Computed minimum direct gaps of crystals that contain nitrogen

Below are 12 crystals that contain nitrogen with their minimum direct gaps. The values were calculated with PBEsol, using SIESTA 5.4.2. The geometries come from a prior relaxation with PBE. The mean atomic mass is not an output of the calculations but is fixed by the formula.

| crystal | minimum direct gap (eV) | mean atomic mass (u) |
|---|---|---|
| ZrSi5N8 (I-4) | 3.26 | 25 |
| YInB2N4 (Cm) | 0.69 | 35 |
| AlB4N5 (R3m) | 3.83 | 14 |
| Ta3N5 (Cmcm) | 1.37 | 77 |
| Sc7InN8 (R-3m) | 1.06 | 34 |
| ScAlBN3 (P3m1) | 2.24 | 21 |
| Zn4SiGe3N8 (P1) | 1.91 | 39 |
| AlGaBN3 (P3m1) | 3.10 | 25 |
| YSc3In3N7 (I4mm) | 0.17 | 48 |
| YIn3N4 (R-3m) | 0.45 | 61 |
| B2PN (R3m) | 1.38 | 17 |
| TiSi5N8 (I-4) | 2.63 | 21 |

The minimum direct gap ranges from 0.17 eV for YSc3In3N7 to 3.83 eV for AlB4N5. The mean atomic mass and the minimum direct gap mostly run opposite: where the mean atomic mass is higher, the minimum direct gap tends to be smaller. An exception is ZrSi5N8: its mean atomic mass is higher than that of B2PN (25 u against 17 u), yet its minimum direct gap is larger (3.26 eV against 1.38 eV). Ta3N5 is another exception. Its mean atomic mass is higher than that of YInB2N4 (77 u against 35 u), yet its minimum direct gap is larger (1.37 eV against 0.69 eV).